Results for crystals that contain bromine: volume per atom, band gap and density

The table below holds the volume per atom, band gap and density of 6 crystals that contain bromine. All values were calculated with PBE in CP2K.

\begin{tabular}{lrrrr}
\hline
crystal & structure & volume per atom (Å³) & band gap (eV) & density (g/cm³) \\
\hline
CsKBr2 & P4/mmm & 38.961 & 3.8 & 3.5 \\
PbIBr & P4/nmm & 38.371 & 1.6 & 6.0 \\
Cs2CaSnBr6 & P4/mmm & 40.047 & 1.3 & 3.7 \\
K2InAuBr6 & Fm-3m & 33.913 & 0.0 & 4.3 \\
CdIBr & P4/nmm & 33.210 & 0.0 & 5.3 \\
K2WBr2Cl4 & I4/mmm & 29.436 & 0.0 & 3.5 \\
\hline
\end{tabular}

At the extremes of volume per atom stand Cs2CaSnBr6 with 40.047 Å³ and K2WBr2Cl4 with 29.436 Å³. A larger volume per atom mostly goes with a larger band gap. An exception is Cs2CaSnBr6: its volume per atom is larger than that of CsKBr2 (40.047 Å³ against 38.961 Å³), yet its band gap is smaller (1.3 eV against 3.8 eV). Whether every one of these crystals can be made is not settled by such calculations. Some exist only on paper.